### Crystals that contain tellurium: maximum zone-centre phonon frequency without LO shift, bulk modulus, shear modulus and mean nearest-neighbour distance

The table gives calculated values for 16 crystals that contain tellurium. It shows the maximum zone-centre phonon frequency without LO shift, bulk modulus, shear modulus and mean nearest-neighbour distance. We used PET-OMAD-S in UPET for all of them.

```
crystal      structure  max. phonon at Γ, no LO shift (cm⁻¹)  bulk modulus (GPa)  shear modulus (GPa)  mean nearest-neighbour distance (Å)
Zn4TeSe2S         C2/m                                 209.9                67.9                33.95                                2.553
Ge5Sn2Te7         C2/m                                 145.0                46.7                27.74                                2.974
Zn2Sn2TeSe3     P4/mmm                                 165.7                59.8                25.83                                2.841
Zn5Te3Se2           Cm                                 213.8                53.1                24.73                                2.499
BaPdTe          I4_1md                                 168.1                54.9                22.79                                2.957
Cd8Te7S           Pmmm                                 165.9                55.5                22.36                                2.897
ZnBeCdTe3         P3m1                                 466.7                47.0                20.34                                2.563
Al2CdTe4           I-4                                 332.1                29.0                17.85                                2.660
TlBiTeSe           R3m                                 126.0                34.6                17.71                                3.054
TeSe            P4/mmm                                 136.6                64.7                17.62                                2.940
ZnHgTeSe           R3m                                 175.3                47.0                15.87                                2.591
Mg3ZnTeSe2S       Amm2                                 315.5                46.7                15.77                                2.518
Cd6Te3Se2S        P3m1                                 265.6                45.4                14.05                                2.664
Cd6TeSe5            R3                                 188.1                48.4                13.90                                2.647
Hg2TeS             R3m                                 238.1                46.2                11.85                                2.610
RbInTe2         I4/mcm                                 182.4                14.1                 9.16                                3.038
```

Of all the crystals, TlBiTeSe has the largest mean nearest-neighbour distance (3.054 Å). Zn5Te3Se2 has the smallest mean nearest-neighbour distance (2.499 Å). There is a trend in the table. Crystals with a higher maximum zone-centre phonon frequency without LO shift tend to have a smaller mean nearest-neighbour distance. Al2CdTe4 and Zn4TeSe2S go against this trend. The maximum zone-centre phonon frequency without LO shift of Al2CdTe4 is higher (332.1 cm⁻¹ against 209.9 cm⁻¹). But its mean nearest-neighbour distance is larger (2.660 Å against 2.553 Å). Cd6Te3Se2S and ZnHgTeSe are also an exception. Cd6Te3Se2S has the higher maximum zone-centre phonon frequency without LO shift (265.6 cm⁻¹ against 175.3 cm⁻¹), but its mean nearest-neighbour distance is larger (2.664 Å against 2.591 Å).

These calculations do not show whether all of these crystals can be made. Some of them exist only on paper.